The table below lists the formation energies of 13 crystals that contain scandium, calculated with MACE-MPA-0 in MACE. The column with the mean atomic mass is derived from the formula, not from the calculated results.

<table>
<tr><th>crystal</th><th>structure</th><th>mean atomic mass (u)</th><th>formation energy (eV/atom)</th></tr>
<tr><td>ScMnCo</td><td>Amm2</td><td>53</td><td>-0.28</td></tr>
<tr><td>ScZnAu6</td><td>C2/m</td><td>162</td><td>-0.32</td></tr>
<tr><td>ScSn3As4</td><td>Pm-3m</td><td>88</td><td>-0.34</td></tr>
<tr><td>ScGa4InN6</td><td>P3m1</td><td>44</td><td>-0.57</td></tr>
<tr><td>ScAu2</td><td>I4/mmm</td><td>146</td><td>-0.82</td></tr>
<tr><td>ScInN2</td><td>P3m1</td><td>47</td><td>-0.82</td></tr>
<tr><td>ScTaB4</td><td>Pmmm</td><td>45</td><td>-0.87</td></tr>
<tr><td>Sc2GeTe2Se2</td><td>Pmm2</td><td>82</td><td>-1.00</td></tr>
<tr><td>Sc2GaN3</td><td>P3m1</td><td>34</td><td>-1.27</td></tr>
<tr><td>ScInS2</td><td>R3m</td><td>56</td><td>-1.30</td></tr>
<tr><td>Sc2GaN3</td><td>P-3m1</td><td>34</td><td>-1.32</td></tr>
<tr><td>Sc5AlN6</td><td>C2/m</td><td>28</td><td>-1.78</td></tr>
<tr><td>YScAl2O6</td><td>P4/mmm</td><td>28</td><td>-3.17</td></tr>
</table>

A higher formation energy mostly goes together with a higher mean atomic mass in this table. A counterexample is given by ScMnCo and ScAu2. Although ScMnCo has the higher formation energy (-0.28 eV/atom against -0.82 eV/atom), a lower mean atomic mass is obtained for it (53 u against 146 u). Likewise, for ScGa4InN6 and Sc2GeTe2Se2 the formation energy is higher for ScGa4InN6 (-0.57 eV/atom against -1.00 eV/atom), while the mean atomic mass of ScGa4InN6 is lower (44 u against 82 u). The highest formation energy in the table is found for ScMnCo (-0.28 eV/atom), and the lowest formation energy for YScAl2O6 (-3.17 eV/atom).